Calculations with PBE in CP2K 2026.2 gave the volume per atom and density of states near the Fermi level of 9 crystals of space group R3m that contain carbon. The table below shows the results. The mean atomic mass comes from the formula alone, not from the calculations.

```
crystal   volume per atom (Å³)  DOS within 0.2 eV of the Fermi level (states/eV per atom)  mean atomic mass (u)
TaNbMoC2                 12.52                                                       0.53                  78.8
Ga2CO                    12.92                                                       0.13                  41.9
TiNbC                    13.71                                                       0.75                  50.9
TiNbGeC                  14.25                                                       0.59                  56.4
HfTi3P3C                 14.70                                                       0.49                  53.4
HfTaC2                   14.76                                                       0.33                  95.9
SnC                      17.01                                                       0.08                  65.4
Si7C                     17.84                                                       0.05                  26.1
Si5Ge4C                  19.71                                                       0.07                  44.3
```

Of the crystals in the table, Si5Ge4C has the largest volume per atom, at 19.71 Å³. TaNbMoC2 has the smallest, at 12.52 Å³. Crystals with a larger volume per atom mostly have a lower density of states near the Fermi level. Compare TiNbC and TaNbMoC2. The volume per atom is 13.71 Å³ for TiNbC and 12.52 Å³ for TaNbMoC2. The density of states near the Fermi level is 0.75 states/eV per atom for TiNbC and 0.53 states/eV per atom for TaNbMoC2. So TiNbC has the larger volume per atom but the higher density of states near the Fermi level. The mean volume per atom is 13.49 Å³ for the 3 crystals that contain niobium. It is 16.16 Å³ for the rest.